# Calculated values: formation energy, lattice parameter c, bulk modulus and elastic constant C13 of crystals with the wurtzite structure

Each of the 14 crystals with the wurtzite structure below is given with its formation energy, lattice parameter c, bulk modulus and elastic constant C13. These were calculated with PET-OMAD-S in UPET 0.3.1.

| crystal | formation energy (eV/atom) | c (Å) | bulk modulus (GPa) | C13 (GPa) |
|---|---|---|---|---|
| GaSb | -0.12 | 7.10 | 47.7 | 22.8 |
| HgTe | -0.13 | 7.56 | 37.7 | 25.3 |
| GaAs | -0.31 | 6.59 | 65.0 | 27.9 |
| CdTe | -0.38 | 7.53 | 40.5 | 28.1 |
| GeSn | 0.04 | 7.11 | 47.4 | 28.7 |
| InSb | -0.07 | 7.57 | 45.3 | 28.8 |
| AlAs | -0.43 | 6.59 | 70.3 | 35.6 |
| ZnSe | -0.67 | 6.54 | 64.2 | 36.7 |
| CdSe | -0.57 | 7.03 | 51.3 | 37.2 |
| BAs | -0.01 | 5.58 | 141.0 | 43.0 |
| CdS | -0.63 | 6.72 | 60.2 | 44.0 |
| MgS | -1.43 | 6.41 | 55.5 | 44.5 |
| SnC | 0.75 | 5.82 | 124.7 | 53.4 |
| InN | -0.02 | 5.72 | 129.1 | 86.6 |

The formation energy ranges from -1.43 eV/atom for MgS to 0.75 eV/atom for SnC. Sorting these crystals by bulk modulus gives no clear order in formation energy.